### Table of electron affinity, minimum direct gap and ionisation energy for films with (10-10) faces

This page collects the calculated electron affinity, minimum direct gap and ionisation energy of 10 films with (10-10) faces, obtained with HSE06@PBE in GPAW. Structures come from an earlier relaxation with LDA.

| crystal | crystal structure | film | electron affinity (eV) | minimum direct gap (eV) | ionisation energy (eV) |
|---|---|---|---|---|---|
| GaInO3(10-10) | P6_3/mmc | 5.7 Å | 4.5 | 3.06 | 7.580 |
| Al2GaInO6(10-10) | P-3m1 | 8.2 Å | 3.8 | 3.50 | 7.223 |
| MgS(10-10) | P6_3mc | 6.9 Å | 2.7 | 4.24 | 6.912 |
| AlN(10-10) | wurtzite | 16.1 Å | 2.5 | 4.18 | 6.529 |
| AlInS3(10-10) | P6_3/mmc | 13.5 Å | 4.3 | 1.83 | 6.165 |
| AlP(10-10) | wurtzite | 13.3 Å | 3.7 | 2.71 | 6.141 |
| K2BrCl(10-10) | R-3m | 6.4 Å | 1.4 | 4.68 | 6.077 |
| SiC(10-10) | P6_3mc | 5.3 Å, H-capped | 1.5 | 4.23 | 5.745 |
| GaAs(10-10) | wurtzite | 3.4 Å | 3.1 | 2.66 | 5.661 |
| CdTe(10-10) | wurtzite | 11.8 Å | 3.6 | 2.02 | 5.601 |

Electron affinity and minimum direct gap mostly run opposite: a larger electron affinity usually comes with a smaller minimum direct gap. Compare GaInO3(10-10) and CdTe(10-10): the electron affinity of GaInO3(10-10) is larger (4.5 eV against 3.6 eV), but its minimum direct gap is larger (3.06 eV against 2.02 eV).